The table lists density of states near the Fermi level and lattice parameter a for 11 crystals of the CsCl type. We compute all values with revTPSS in VASP 6.6.1.

| crystal | DOS within 0.2 eV of the Fermi level (states/eV per atom) | a (Å) |
|---|---|---|
| TlBi | 0.60 | 3.899 |
| HfOs | 0.15 | 3.220 |
| NbRu | 1.53 | 3.148 |
| RuMo | 1.78 | 3.091 |
| TiRu | 0.24 | 3.059 |
| AlIr | 0.28 | 2.990 |
| GaRu | 0.86 | 2.989 |
| MnMo | 1.33 | 2.962 |
| GaNi | 0.42 | 2.865 |
| AlNi | 0.41 | 2.860 |
| AlCo | 0.37 | 2.822 |

Among these crystals, RuMo shows the highest density of states near the Fermi level (1.78 states/eV per atom), while HfOs shows the lowest (0.15 states/eV per atom). We find no clear link between the density of states near the Fermi level and the lattice parameter a for these crystals. We split the table: 4 crystals contain ruthenium and average 1.10 states/eV per atom for the density of states near the Fermi level, the remaining ones 0.51 states/eV per atom.